### The formation energy and basal-plane Drude plasma energy of crystals that contain silver from calculation

Using VASP 6.6.1 and PBE, we determined the formation energy and basal-plane Drude plasma energy of 21 crystals that contain silver. The table summarizes these results.

| crystal | formation energy (eV/atom) | basal-plane Drude plasma energy (eV) |
|---|---|---|
| AlAg (WC type) | −0.05 | 6.990 |
| Al2NiAg (R3m) | −0.08 | 5.972 |
| Ti2AlAg (P4/mmm) | −0.19 | 4.595 |
| AgW2 (CdI2 type) | 0.56 | 5.378 |
| Ga3Ag2 (P-3m1) | 0.05 | 7.597 |
| LuAg2 (I4/mmm) | −0.32 | 5.019 |
| LiAg (I4_1/amd) | −0.23 | 6.081 |
| CuAgPtIr (P3m1) | 0.15 | 5.495 |
| Ti2Cu2Ag (R3m) | 0.11 | 4.698 |
| TaCo2Ag (P4/mmm) | 0.09 | 2.769 |
| AgSn2 (R-3m) | 0.08 | 9.099 |
| Al3NiAg (R3m) | −0.06 | 6.656 |
| In2Ag (R-3m) | 0.05 | 9.031 |
| CuAgIrMo (P3m1) | 0.07 | 6.349 |
| Al2Cu2Ag (R3m) | −0.06 | 7.127 |
| LiMg2Ag3 (P-3m1) | −0.25 | 7.901 |
| Al3Ag (P-6m2) | −0.02 | 8.725 |
| TiAl2Ag (R3m) | −0.07 | 4.144 |
| TiCo2Ag (P-6m2) | 0.17 | 4.689 |
| ScAg2 (I4/mmm) | −0.31 | 4.350 |
| Co2AgRu (P3m1) | 0.30 | 5.879 |

The extremes of the basal-plane Drude plasma energy were 9.099 eV for AgSn2 and 2.769 eV for TaCo2Ag. The values gave no indication of a clear link between the formation energy and the basal-plane Drude plasma energy. The 4 crystals that contain titanium had a mean basal-plane Drude plasma energy of 4.532 eV, compared with 6.495 eV for the others.